## Density of states near the Fermi level and outward shift of the neighbours for a set of point defects in crystals that contain molybdenum

This table gives calculated density of states near the Fermi level and outward shift of the neighbours for 16 point defects in crystals that contain molybdenum. The method is PBE, and the calculations were done in the unnamed plane-wave code.

```
crystal,crystal structure,defect,DOS within 0.4 eV of the Fermi level (states/eV per atom),mean outward shift of neighbours (Å)
Ti4Mo4C5,Cm,"Ti vacancy (site 1 of 3), cell of 25 atoms",0.557,-0.03
TaMoSe4,–,"Ta vacancy, sheet, cell of 35 atoms",0.400,-0.26
Fe3Mo3N,Fd-3m,"Fe vacancy (6-fold site), cell of 27 atoms",1.027,-0.13
WMoSi3Ge,Amm2,"W vacancy, cell of 35 atoms",0.148,-0.05
WMoC,I-4m2,"W vacancy, cell of 29 atoms",0.499,-0.05
TaW2MoN4,P3m1,"W-on-Mo antisite, cell of 32 atoms",0.345,-0.02
W5Mo2C7,Cm,"W vacancy (site 4 of 5), cell of 41 atoms",0.232,0.12
W2MoSi6,Fmmm,"Si vacancy (next to 3 Mo, 5 Si and 2 W), cell of 26 atoms",0.348,0.00
W3Mo5N8,Cm,"N vacancy (site 6 of 6), cell of 31 atoms",0.420,0.02
ReMoO6,P4mm,"O vacancy (next to 1 Mo and 1 Re), cell of 31 atoms",0.220,0.15
TaNbMoSi6,P2,"Si vacancy (next to 1 Mo, 1 Nb, 9 Si and 3 Ta), cell of 35 atoms",0.345,-0.04
MoSi3C4,Cm,"Si-on-C antisite (site 8 of 8), cell of 32 atoms",0.229,0.25
WMoSi2Ge2,Cmmm,"W vacancy, cell of 35 atoms",0.171,-0.05
Al5Mo,R-3c,"Al vacancy (next to 9 Al and 3 Mo), cell of 35 atoms",0.219,-0.04
W3MoSi8,Cmmm,"Si vacancy (next to 3 Mo, 5 Si and 2 W), cell of 35 atoms",0.299,-0.03
CuAg2Mo2,I4mm,"Ag-on-Cu antisite, cell of 25 atoms",0.750,0.06
```

Knowing the outward shift of the neighbours of a crystal here says little about its density of states near the Fermi level. The outward shift of the neighbours is largest for the Si-on-C antisite in MoSi3C4, at 0.25 Å, and smallest for the Ta vacancy in TaMoSe4, at -0.26 Å.